We calculated the density of states near the Fermi level and maximum shift of a host atom of 16 point defects in crystals that contain silicon. The method was PBE, and the program was VASP 6.6.1.

```
crystal	crystal structure	defect	DOS within 0.4 eV of the Fermi level (states/eV per atom)	max. shift of a host atom (Å)
Si3Sn	Pmma	Sn interstitial, cell of 33 atoms	0.21	2.210
WSi2	I4/mmm	H interstitial, −2.4% biaxial strain in the (001) plane, cell of 28 atoms	0.17	0.149
CoSi2	fluorite	Si interstitial, cell of 25 atoms	0.22	1.912
CoNi3Si8	Pm-3m	Si interstitial, cell of 25 atoms	0.30	0.326
Si4GeC3	Cm	Si-on-Ge antisite, cell of 32 atoms	0.12	0.030
Si4Ge6SnPb	Pm	Ge vacancy (site 6 of 6), cell of 23 atoms	0.24	0.640
ZrTi3Si8	Amm2	Zr-on-Ti antisite (site 1 of 2), cell of 36 atoms	0.29	0.072
SiGeSn2	P3m1	Ge-on-Si antisite, cell of 36 atoms	0.26	0.064
Ti3TaSi2Ge2	Pmmm	Ti vacancy (site 1 of 3), cell of 31 atoms	0.63	0.127
Si3GeSn2	Imm2	Si interstitial, cell of 31 atoms	0.17	1.171
Si3P4	I-43d	P-on-Si antisite, cell of 28 atoms	0.23	0.067
TiTaSi2	R-3m	H interstitial, cell of 29 atoms	0.57	0.131
Sr5Si3	I4/mcm	Sr vacancy (4-fold site), cell of 31 atoms	0.59	0.243
TaSiC2	P3m1	C vacancy (next to 4 Ta), cell of 31 atoms	0.23	0.271
CoNi2RuSi8	P4/mmm	Co interstitial, cell of 25 atoms	0.31	0.092
W3Si5Ge	Cm	W vacancy (next to 10 Si), cell of 26 atoms	0.17	0.097
```

The Sn interstitial in Si3Sn has the largest maximum shift of a host atom in the table, 2.210 Å. The Si-on-Ge antisite in Si4GeC3 has the smallest, 0.030 Å. The density of states near the Fermi level does not follow the maximum shift of a host atom in any clear way here. Group the crystals that contain tin. There are 4 of them, with a mean maximum shift of a host atom of 1.021 Å. The others average 0.293 Å.